Below are 15 crystals that contain magnesium with their mean nearest-neighbour distance and shear modulus, calculated with PET-MAD-S 1.6+D3(BJ) using UPET. The mean atomic mass comes straight from the formula, not from the calculations.

| crystal | structure | mean atomic mass (u) | mean nearest-neighbour distance (Å) | shear modulus (GPa) |
|---|---|---|---|---|
| Mg3Cd5Te8 | Amm2 | 103.5 | 2.7918 | 12 |
| Ca2Mg4Bi3Sb | Cm | 92.6 | 2.9530 | 25 |
| MgSnPbBr6 | P312 | 92.2 | 2.7651 | 13 |
| Mg3CdTe2SeS | Pmm2 | 68.9 | 2.5814 | 15 |
| Mg5Te4S | I-4m2 | 66.4 | 2.6886 | 14 |
| Mg2Sn | antifluorite | 55.8 | 2.9035 | 34 |
| Mg5Se2S3 | R3m | 37.6 | 2.4682 | 18 |
| Mg2GeSnN4 | Pc | 37.0 | 1.9598 | 77 |
| CaMg3Cl8 | C2/m | 33.0 | 2.5261 | 14 |
| Mg2SiSnN4 | I-4 | 31.4 | 1.8783 | 86 |
| MgZn3F8 | Immm | 31.0 | 1.9939 | 45 |
| Mg3ZnSi2Ge2N8 | P1 | 28.2 | 1.8464 | 104 |
| MgS | rock salt | 28.2 | 2.5877 | 58 |
| Mg2SiGeN4 | Pc | 25.7 | 1.8497 | 101 |
| Mg3ZnF8 | Immm | 24.2 | 1.9781 | 57 |

Mg3ZnSi2Ge2N8 has the highest shear modulus in the table, at 104 GPa. Mg3Cd5Te8 has the lowest shear modulus, at 12 GPa. Crystals with a higher mean atomic mass tend to have a lower shear modulus.

Compare Ca2Mg4Bi3Sb and CaMg3Cl8. The mean atomic mass is 92.6 u for Ca2Mg4Bi3Sb and 33.0 u for CaMg3Cl8, so Ca2Mg4Bi3Sb has the higher mean atomic mass. Still, its shear modulus of 25 GPa is higher than the 14 GPa of CaMg3Cl8. Another exception is Mg2GeSnN4 compared with MgZn3F8. Its mean atomic mass is higher, 37.0 u against 31.0 u. Its shear modulus, at 77 GPa, is nonetheless higher than that of MgZn3F8, at 45 GPa. In the table, 3 crystals contain silicon. Their mean shear modulus is 97 GPa, compared with 32 GPa for the rest. Mg2SiSnN4 and MgZn3F8 have nearly the same mean atomic mass (31.4 u and 31.0 u) but clearly different shear modulus (86 GPa and 45 GPa).